We calculated the volume per atom and density for 10 crystals of space group P-6m2 using PET-OMat-S in UPET, and the results are gathered in the table. No calculation is behind the mean atomic mass. It is fixed by the composition given in the formula.

| crystal | volume per atom (Å³) | mean atomic mass (u) | density (g/cm³) |
|---|---|---|---|
| LaAgAu | 24.71 | 147.92 | 9.94 |
| BaSrZr2Te6 | 34.44 | 117.30 | 5.66 |
| AlInCu2Au2 | 16.05 | 110.47 | 11.43 |
| Hf2TaN3 | 11.56 | 96.66 | 13.88 |
| Co2PdPtGe2 | 13.87 | 94.10 | 11.27 |
| Ta2NbN3 | 10.99 | 82.80 | 12.52 |
| InCu4 | 14.39 | 73.80 | 8.52 |
| InCo4Ge | 12.89 | 70.53 | 9.09 |
| Cu3SbP | 18.95 | 68.67 | 6.02 |
| BaMn2PbO6 | 13.91 | 55.04 | 6.57 |

The largest volume per atom in the table belongs to BaSrZr2Te6, at 34.44 Å³. At the other end, Ta2NbN3 has the smallest volume per atom, at 10.99 Å³. As a rough rule in this set, the higher the density, the smaller the volume per atom, with some pairs breaking the pattern.

Compare LaAgAu with BaMn2PbO6. The density is 9.94 g/cm³ for LaAgAu and 6.57 g/cm³ for BaMn2PbO6, so LaAgAu has the higher density. Even so, its volume per atom is larger: 24.71 Å³ against 13.91 Å³. LaAgAu is the denser of the two even though its volume per atom is larger than that of BaMn2PbO6. The reason is that its atoms are heavier on average, 147.92 u against 55.04 u, and density is mean atomic mass divided by volume per atom. Likewise, AlInCu2Au2 has a higher density than InCo4Ge (11.43 g/cm³ and 9.09 g/cm³), while its volume per atom of 16.05 Å³ is larger than the 12.89 Å³ found for InCo4Ge. Although the atoms of AlInCu2Au2 take up more room than those of InCo4Ge, they are heavier on average (110.47 u against 70.53 u). As density is mean atomic mass divided by volume per atom, this makes AlInCu2Au2 the denser one. Calculations of this kind do not tell whether all of these crystals can be made, and some of them exist only on paper.